**Maximum shift of a host atom and defect formation energy for a set of point defects in crystals that contain arsenic**

We calculated the maximum shift of a host atom and defect formation energy of 9 point defects in crystals that contain arsenic with PBE in VASP and give the results in the table.

```
crystal,crystal structure,defect,max. shift of a host atom (Å),defect formation energy (eV)
Al3Ga2As2P3,Imm2,"P interstitial, cell of 31 atoms",1.1,3.0
GaInAsN,R3m,"As interstitial, cell of 29 atoms",1.0,2.6
AlGa3Sb2As2,Pmm2,"Ga vacancy (site 2 of 3), cell of 31 atoms",0.5,2.3
Al2Ga4SbAs5,P3m1,"As interstitial, cell of 37 atoms",1.7,2.0
In4SbAsP2,R3m,"P vacancy (site 2 of 2), cell of 31 atoms",0.7,2.0
AlGaSbAs,R3m,"Ga-on-Sb antisite, cell of 28 atoms",0.2,1.6
CaMg2As2,P-3m1,"H interstitial, cell of 31 atoms",0.1,1.5
NiAs,NiAs type,"Ni-on-As antisite, cell of 32 atoms",0.1,0.6
Ga4Sb3As,P3m1,"As-on-Sb antisite (site 1 of 3), cell of 32 atoms",0.2,-0.3
```

- No crystal here has a defect formation energy above that of the P interstitial in Al3Ga2As2P3, which is 3.0 eV, and none has one below that of the As-on-Sb antisite in Ga4Sb3As, which is -0.3 eV.
- Sorting by defect formation energy roughly sorts by maximum shift of a host atom as well, in the same direction.
- This does not hold for the As interstitial in GaInAsN against the As interstitial in Al2Ga4SbAs5. With 2.6 eV its defect formation energy is higher than the 2.0 eV of the As interstitial in Al2Ga4SbAs5, but its maximum shift of a host atom is smaller: 1.0 Å compared with 1.7 Å.
- Averaged over the 4 crystals that contain aluminium, the defect formation energy is 2.2 eV. Over the rest it is 1.3 eV.

All defects here are neutral. Their energies refer to atoms exchanged with the pure elements.